**Table of band gaps for crystals that contain phosphorus**

The table lists the band gaps of 11 crystals that contain phosphorus, calculated with PBE in CP2K. Structure relaxation was done separately, with PBEsol, before these runs. Unlike the other columns, the mean atomic mass is fixed by the formula alone.

| crystal | structure | mean atomic mass (u) | band gap (eV) |
|---|---|---|---|
| Al4AsP3O16 | I-4 | 22.2 | 4.92 |
| BPS4 | I-4 | 28.3 | 2.24 |
| MoPN3 | Amm2 | 33.8 | 0.00 |
| Al4GaInP6 | P3m1 | 39.9 | 1.22 |
| K4CuAgP2 | C2/m | 48.7 | 1.18 |
| AlGaInP3 | P3m1 | 50.7 | 1.13 |
| Ga3In2P5 | R3m | 59.4 | 0.84 |
| Nb2AsP | Imm2 | 72.9 | 0.00 |
| Ta2Nb2SbAs4P3 | Cm | 88.5 | 0.00 |
| Ba3Pd6SbAs2P3 | Cm | 94.3 | 0.00 |
| BaInP | I4_1md | 94.4 | 0.00 |

The mean band gap is 2.42 eV among the 3 crystals that contain aluminium and 0.53 eV among the rest. Crystals with a larger band gap mostly have a lower mean atomic mass. The tendency does not hold for AlGaInP3 and MoPN3. Although AlGaInP3 has a larger band gap (1.13 eV against 0.00 eV), its mean atomic mass of 50.7 u is higher than the 33.8 u of MoPN3. The band gaps here come from PBE, which usually underestimates them compared with measurement.